**Silicon vacancies: maximum gap near the Fermi level and defect formation energy**

The table below collects the maximum gap near the Fermi level and defect formation energy of 8 silicon vacancies, all of them calculated with r2SCAN in the unnamed code.

| crystal | crystal structure | defect | max. gap near the Fermi level (eV) | defect formation energy (eV) |
|---|---|---|---|---|
| HfSiO4 | I4_1/amd | Si vacancy, cell of 35 atoms | 4.2 | 16.0 |
| Si3SnO8 | C2/m | Si vacancy (site 2 of 2), cell of 47 atoms | 3.8 | 14.6 |
| Ge2SiN4 | Cc | Si vacancy, cell of 27 atoms | 1.5 | 10.2 |
| GaCuSiSe4 | I-4 | Si vacancy, cell of 34 atoms | 1.2 | 2.7 |
| SiC4 | R-3m | Si vacancy, cell of 69 atoms | 1.2 | 6.1 |
| Si4GeSnC4 | I-4 | Si vacancy, cell of 39 atoms | 0.7 | 3.9 |
| Ti2Pt2SiGe | R3m | Si vacancy, cell of 23 atoms | 0.3 | 4.2 |
| Si7Ge4Sn | Cm | Si vacancy (site 3 of 7), cell of 23 atoms | 0.2 | 2.4 |

Of the crystals listed, the Si vacancy in HfSiO4 has the highest defect formation energy, 16.0 eV, and the Si vacancy in Si7Ge4Sn the lowest, at 2.4 eV. Comparing the defect formation energy with the maximum gap near the Fermi level, one finds that the two mostly rise together, a higher defect formation energy going with a larger maximum gap near the Fermi level in most of the table.

The tendency does not hold everywhere. Compared with the Si vacancy in GaCuSiSe4, the Si vacancy in Ti2Pt2SiGe has the higher defect formation energy (4.2 eV against 2.7 eV) but a maximum gap near the Fermi level that is smaller, 0.3 eV against 1.2 eV. Among the 4 crystals that contain germanium, the defect formation energy is 5.2 eV on average, while the remaining crystals give a mean of 9.8 eV.

Throughout, the defects carry no charge, and their energies are referred to the pure elements as the source and sink of atoms.